Crystals that contain zirconium: band gap and effective electron mass

Listed below are 6 crystals that contain zirconium together with their band gap and effective electron mass, as calculated in SIESTA at the vdW-DF level. We take the structures as relaxed with PBE, a separate method from the one behind the tabulated values.

```json
[
  {"crystal": "ZrHfSiGeO8 (Cm)", "band gap (eV)": 3.6, "electron mass (mₑ)": 1.0},
  {"crystal": "Sr2ZrPbO6 (Amm2)", "band gap (eV)": 0.6, "electron mass (mₑ)": 0.3},
  {"crystal": "PbZrO3 (Amm2)", "band gap (eV)": 2.8, "electron mass (mₑ)": 0.4},
  {"crystal": "ZrSn2Pb3O9 (Pmm2)", "band gap (eV)": 1.4, "electron mass (mₑ)": 0.4},
  {"crystal": "Sr2ZrHfO6 (Amm2)", "band gap (eV)": 3.6, "electron mass (mₑ)": 0.6},
  {"crystal": "Sr2ZrSnO6 (Amm2)", "band gap (eV)": 2.3, "electron mass (mₑ)": 0.3}
]
```

There is a tendency, rather than a strict rule, for a larger band gap to accompany a larger effective electron mass. The trend does not hold for Sr2ZrSnO6 and ZrSn2Pb3O9. Although the band gap of Sr2ZrSnO6 is larger (2.3 eV against 1.4 eV), its effective electron mass of 0.3 mₑ is smaller than the 0.4 mₑ of ZrSn2Pb3O9. The mean band gap is 1.6 eV among the 3 crystals that contain lead and 3.2 eV among those that do not.